Table of density of states near the Fermi level, Young's modulus and elastic constant C33: crystals that contain vanadium

The table below lists the density of states near the Fermi level, Young's modulus and elastic constant C33 of 14 crystals that contain vanadium. I calculated all values with r2SCAN in the unnamed plane-wave code.

\begin{tabular}{lrrrr}
\hline
crystal & structure & DOS within 0.2 eV of the Fermi level (states/eV per atom) & Young's modulus (GPa) & C33 (GPa) \\
\hline
V7Cu & I4/mmm & 1.136 & 130.09 & 262 \\
TaVW2 & P4/mmm & 0.783 & 188.01 & 378 \\
VMoC & I-4m2 & 0.701 & 299.42 & 233 \\
TaVC & P3m1 & 0.319 & 323.74 & 481 \\
Ta2NbVC2 & P3m1 & 0.310 & 332.18 & 474 \\
Ta2VWC2 & P3m1 & 0.401 & 359.13 & 501 \\
TiVCN & P3m1 & 0.259 & 386.57 & 652 \\
HfVWC2 & R3m & 0.296 & 389.99 & 490 \\
ZrTiVN3 & P3m1 & 0.493 & 421.42 & 477 \\
VWSi4 & P4/mmm & 0.288 & 425.72 & 514 \\
ZrV2C3 & I4/mmm & 0.559 & 439.55 & 536 \\
VWC2 & P-3m1 & 0.631 & 532.08 & 670 \\
TiV2MoN4 & P3m1 & 0.520 & 549.59 & 808 \\
Ta2VN3 & P-6m2 & 0.053 & 612.77 & 882 \\
\hline
\end{tabular}

I find the highest Young's modulus for Ta2VN3 (612.77 GPa) and the lowest for V7Cu (130.09 GPa). Crystals with a higher elastic constant C33 mostly have a higher Young's modulus as well.

I note an exception in Ta2VWC2 and ZrTiVN3: Ta2VWC2 has the higher elastic constant C33 (501 GPa, against 477 GPa for ZrTiVN3), while its Young's modulus of 359.13 GPa is lower than the 421.42 GPa of ZrTiVN3. Likewise, TiVCN has a higher elastic constant C33 than VWSi4 (652 GPa against 514 GPa), but I find its Young's modulus to be lower: 386.57 GPa against 425.72 GPa. The mean Young's modulus is 492.59 GPa among the 4 crystals that contain nitrogen and 341.99 GPa among the others.